The data set contains 8 sheets that contain magnesium. For each, the energy above the bulk, mean nearest-neighbour distance and layer spacing were calculated with MACE-MPA-0+D3(BJ), using MACE 0.3.16.

| crystal | form | energy above the bulk (J/m²) | mean nearest-neighbour distance (Å) | layer spacing (Å) |
|---|---|---|---|---|
| MgCdCl4 | 3 layers | 0.220 | 2.5417 | 5.7460 |
| Mg4I5Br3 | 2 layers | 0.204 | 2.7888 | 6.7609 |
| MgIn2Se4 | 2 layers | 0.280 | 2.5846 | 13.3411 |
| Mg2ZnCl6 | 2 layers | 0.233 | 2.4853 | 5.7214 |
| MgCl2 | 4 layers | 0.205 | 2.5059 | 5.8377 |
| MgI2 | 2 layers | 0.216 | 2.9217 | 6.8620 |
| MgPbO2 | 4 layers | 0.436 | 2.0979 | 4.2228 |
| CaMg2I6 | 2 layers | 0.205 | 2.9487 | 6.8692 |

Within the table, the mean nearest-neighbour distance is largest for CaMg2I6, at 2.9487 Å, and smallest for MgPbO2, at 2.0979 Å. As a tendency, the mean nearest-neighbour distance is larger for crystals whose layer spacing is larger. MgIn2Se4 and MgI2 run against the tendency: with a layer spacing of 13.3411 Å against 6.8620 Å, MgIn2Se4 has the larger layer spacing, whereas its mean nearest-neighbour distance, 2.5846 Å against 2.9217 Å, is smaller.